**Table of degree of spin polarisation near the Fermi level and maximum atomic spin moment for crystals of two elements**

Using Quantum ESPRESSO with PBE, we calculated the degree of spin polarisation near the Fermi level and maximum atomic spin moment of 15 crystals of two elements. The table summarises these values. Before these calculations, the structures were relaxed with a different method, PBEsol.

```
crystal   structure  degree of spin polarisation (%)  max. spin moment of an atom (μB)
CoRu5         P-6m2                                3                               1.3
Fe4Ni          Fmmm                                4                               2.4
CoMo           R-3m                                9                               0.7
CoRh        WC type                               17                               2.0
FeSn         P6/mmm                               21                               1.9
CrAs      NiAs type                               24                               2.2
MnIr3      P6_3/mmc                               52                               2.1
Co2Cu     CdI2 type                               53                               1.7
Fe3Co2       I4/mmm                               55                               2.8
FeCo      CsCl type                               56                               2.8
FeCo2     CdI2 type                               58                               2.4
FeCo4        I4/mmm                               63                               2.5
Fe3Pd    Cu3Au type                               74                               2.7
FeO       rock salt                               99                               3.4
FeF2       P4_2/mnm                              100                               3.4
```

Among these crystals, FeF2 has the highest degree of spin polarisation near the Fermi level, at 100 %, and CoRu5 the lowest degree of spin polarisation near the Fermi level, at 3 %. Crystals with a higher degree of spin polarisation near the Fermi level mostly have a larger maximum atomic spin moment as well, although this is a tendency rather than a strict rule. Compare Co2Cu with Fe4Ni. Although the degree of spin polarisation near the Fermi level of Co2Cu (53 %) is higher than that of Fe4Ni (4 %), the maximum atomic spin moment of Co2Cu (1.7 μB) is smaller than that of Fe4Ni (2.4 μB). The mean degree of spin polarisation near the Fermi level is 59 % among the 9 crystals that contain iron and 26 % among the rest.